# Crystals that contain hafnium: calculated minimum optical phonon frequency, minimum direct gap, density and maximum zone-centre phonon frequency without LO shift

Using r2SCAN as implemented in the unnamed plane-wave code, we computed the minimum optical phonon frequency, minimum direct gap, density and maximum zone-centre phonon frequency without LO shift of 7 crystals that contain hafnium. The table below summarizes these values.

| crystal | structure | min. optical phonon at Γ (cm⁻¹) | minimum direct gap (eV) | density (g/cm³) | max. phonon at Γ, no LO shift (cm⁻¹) |
|---|---|---|---|---|---|
| Mg2HfGeSe6 | R3 | 56.1 | 0.4 | 5.5 | 240.7 |
| Zr2HfTiO8 | Immm | 61.1 | 3.0 | 6.1 | 797.0 |
| Sr2ZrHfO6 | I4/m | −79.3 | 4.5 | 6.5 | 819.1 |
| BaSrHfTiO6 | F-43m | −51.2 | 3.0 | 6.9 | 821.8 |
| HfTiO4 | P2_1/c | −158.2 | 2.6 | 7.0 | 807.7 |
| Hf2GeSnO8 | Immm | 56.5 | 2.7 | 8.0 | 802.4 |
| Hf3GeO8 | Immm | 57.5 | 2.9 | 8.7 | 822.8 |

Among these crystals, Hf3GeO8 has the highest density at 8.7 g/cm³, while Mg2HfGeSe6 has the lowest at 5.5 g/cm³. As a rule, though not without exceptions, a higher density goes along with a higher maximum zone-centre phonon frequency without LO shift in this set. An exception is Hf2GeSnO8: its density is higher than that of Sr2ZrHfO6 (8.0 g/cm³ against 6.5 g/cm³), yet its maximum zone-centre phonon frequency without LO shift is lower (802.4 cm⁻¹ against 819.1 cm⁻¹). A negative entry among the phonon frequencies listed here denotes an imaginary frequency, and its presence shows that the crystal is not stable in the given structure.